## Crystals that contain antimony: densities of states near the Fermi level

Below are densities of states near the Fermi level of 10 crystals that contain antimony. None of the values is measured. They were computed in CP2K 2026.2 with PBEsol. Before these calculations, each structure was relaxed with r2SCAN. Mean atomic mass is derived from the formula. It is not an output of the calculations.

```
crystal       structure  mean atomic mass (u)  DOS within 0.2 eV of the Fermi level (states/eV per atom)
In2BSb3           P-3m1                   101                                                        0.4
Zr2AlSb3          P-4m2                    96                                                        0.4
V6SnSb             Pm-3                    68                                                        1.2
Nb2SbC         P6_3/mmc                    80                                                        0.5
Nb3Sb2             R-3m                   104                                                        0.7
Sr2Ti2Sb2OF2     I4/mmm                    63                                                        0.4
HfNi2Sb        P6_3/mmc                   104                                                        0.7
In2Ag2Au3Sb3         Pm                   140                                                        0.3
Ga8AuSb            C222                    88                                                        0.3
In4Sb2PN            R3m                    93                                                        0.2
```

No crystal here exceeds V6SnSb in density of states near the Fermi level, at 1.2 states/eV per atom. None falls below In4Sb2PN, at 0.2 states/eV per atom. The mean atomic mass and the density of states near the Fermi level show no clear relation in this table. Of the crystals listed, 3 contain indium. On average, their density of states near the Fermi level is 0.3 states/eV per atom. For the others it is 0.6 states/eV per atom.